Degree of spin polarisation near the Fermi level, degree of spin polarisation near the Fermi level and density of states near the Fermi level of crystals that contain ruthenium

For 7 crystals that contain ruthenium I computed the degree of spin polarisation near the Fermi level, degree of spin polarisation near the Fermi level and density of states near the Fermi level with r2SCAN. The calculations were carried out in the unnamed code, and the table summarizes the results.

\begin{tabular}{lrrrr}
\hline
crystal & structure & degree of spin polarisation (\%) & degree of spin polarisation (\%) & DOS within 0.2 eV of the Fermi level (states/eV per atom) \\
\hline
TiRuPb2O6 & I4/m & 100.00 & 100 & 0.2 \\
Ba2TiRuO6 & Fm-3m & 100.00 & 100 & 0.2 \\
CaRuO3 & cubic perovskite & 68.56 & 71 & 0.2 \\
SrRuO3 & cubic perovskite & 65.75 & 66 & 0.2 \\
BaRuO3 & cubic perovskite & 56.64 & 54 & 0.3 \\
RuPbO3 & cubic perovskite & 55.43 & 53 & 0.3 \\
Ru2SnPbO6 & P4/mmm & 44.89 & 47 & 0.3 \\
\hline
\end{tabular}

Along CaRuO3 68.56 %, SrRuO3 65.75 %, BaRuO3 56.64 %, where one element descends its group, each step brings a drop in the degree of spin polarisation near the Fermi level.